### Band gaps for a set of crystals that contain zirconium

This file holds band gaps for 9 crystals that contain zirconium. The values come from PBEsol calculations run in CP2K. The structures used here come from an earlier relaxation with PBE. The mean atomic mass is given by the formula of each crystal. It is not a result of the calculations.

```
crystal             band gap (eV)  mean atomic mass (u)
ZrTi5N6 (P-3m1)               0.0                    35
Zr4Ti2NbN7 (R-3m)             0.0                    47
SrZrGa4Pd4 (P4mm)             0.0                    88
ZrCo3B2 (P6/mmm)              0.0                    48
Zr3HfSe8 (Amm2)               0.3                    90
ZrTiN2O (Cc)                  1.6                    37
Ba3ZrHfSnO9 (Amm2)            3.4                    63
SrZrO3 (I4/mcm)               3.6                    45
ZrHfO4 (P2_1)                 3.7                    56
```

Knowing the band gap of a crystal here does not help predict its mean atomic mass.